The table lists the density and minimum direct gap of 8 crystals that contain vanadium, calculated with PBEsol+U in SIESTA 5.4.2.

| crystal | structure | density (g/cm³) | minimum direct gap (eV) |
|---|---|---|---|
| TaVO5 | Pmm2 | 5.75 | 1.5 |
| Rb3VO8 | I-42m | 3.84 | 1.6 |
| TaVO5 | P2_1/m | 5.76 | 1.9 |
| Ta3VO10 | Pm | 6.76 | 1.7 |
| TaVO5 | P2/m | 6.61 | 0.8 |
| V2O5 | C2/c | 4.27 | 1.5 |
| TaVO5 | I4mm | 4.36 | 0.2 |
| LiLaV2O7 | I-4m2 | 4.63 | 1.0 |

No clear trend connects minimum direct gap with density in this table. Ta3VO10 has the highest density in the table, 6.76 g/cm³, and Rb3VO8 the lowest density, 3.84 g/cm³.